### Computed distance to the site's neighbours and maximum gap near the Fermi level for point defects in crystals that contain aluminium

Calculations with PBEsol, carried out in Quantum ESPRESSO 7.5, provided the distance to the site's neighbours and maximum gap near the Fermi level of the 11 point defects in crystals that contain aluminium given in the table.

| crystal | crystal structure | defect | mean distance to neighbours (Å) | max. gap near the Fermi level (eV) |
|---|---|---|---|---|
| Al3Ga3As4P2 | P3m1 | Sn-doped, cell of 36 atoms | 2.5918 | 0.81 |
| AlInAs2 | P-4m2 | Ga-doped, cell of 32 atoms | 2.4691 | 0.67 |
| Al2GaAs2P | P3m1 | Ge-doped, cell of 24 atoms | 2.4506 | 0.90 |
| Sc4AlInN6 | Cm | 25% Cd | 2.3459 | 1.78 |
| LiAlO2 | P4_12_12 | 25% Cd | 2.3333 | 2.67 |
| GaAl3N4 | Pm-3m | S-doped, cell of 32 atoms | 2.2652 | 1.46 |
| YAlO3 | Imma | Zr-doped, cell of 40 atoms | 2.2255 | 3.91 |
| YScAl2N4 | C2 | Zr-doped, cell of 32 atoms | 2.2091 | 0.80 |
| YScAlN3 | P3m1 | Ge-doped, cell of 24 atoms | 2.1303 | 0.22 |
| AlGa2N3 | P3m1 | 25% Zn | 1.9800 | 1.41 |
| AlGaIn2O6 | P-6m2 | 16.7% F | 1.9676 | 0.95 |

The largest distance to the site's neighbours in the table is found for Sn-doped Al3Ga3As4P2, at 2.5918 Å, and the smallest for AlGaIn2O6 with 16.7% F, at 1.9676 Å. When the crystals are compared by maximum gap near the Fermi level, no consistent trend in the distance to the site's neighbours is observed. Averaged over the 3 crystals that contain arsenic, the distance to the site's neighbours is 2.5038 Å. For the other crystals, the average is 2.1821 Å.